# Table of band gaps for crystals of four elements

Here we collect calculated band gaps for 10 crystals of four elements. The calculations used AM05 and were run in VASP. The crystal structures had been relaxed with PBE+D3(BJ) before these calculations. Unlike the other columns, the mean atomic mass follows from the chemical formula and needs no calculation.

| crystal | structure | mean atomic mass (u) | band gap (eV) |
|---|---|---|---|
| WMoSe2S2 | P-6m2 | 83.6 | 0.4 |
| NbWSeS3 | Pmm2 | 75.3 | 0.0 |
| LiH3CO3 | Pna2_1 | 8.7 | 5.2 |
| LiSiH3O3 | Pna2_1 | 10.8 | 4.6 |
| NbRe3Se4S4 | Pm | 91.3 | 0.0 |
| NbWTeS3 | Pmm2 | 83.4 | 0.0 |
| HfSnSe2S2 | Cm | 86.5 | 0.6 |
| Al2B2AsN3 | Pmm2 | 24.1 | 0.8 |
| LiYPCl | R3m | 40.6 | 1.8 |
| LiGeH3O3 | Pna2_1 | 16.3 | 3.5 |

The band gap and the mean atomic mass tend to move in opposite directions here: a larger band gap usually comes with a lower mean atomic mass. HfSnSe2S2 and NbWSeS3 go against this trend. HfSnSe2S2 has the larger band gap of the two (0.6 eV against 0.0 eV), yet its mean atomic mass (86.5 u) is higher than that of NbWSeS3 (75.3 u). The mean band gap is 4.4 eV for the 3 crystals that contain hydrogen and 0.5 eV for all others.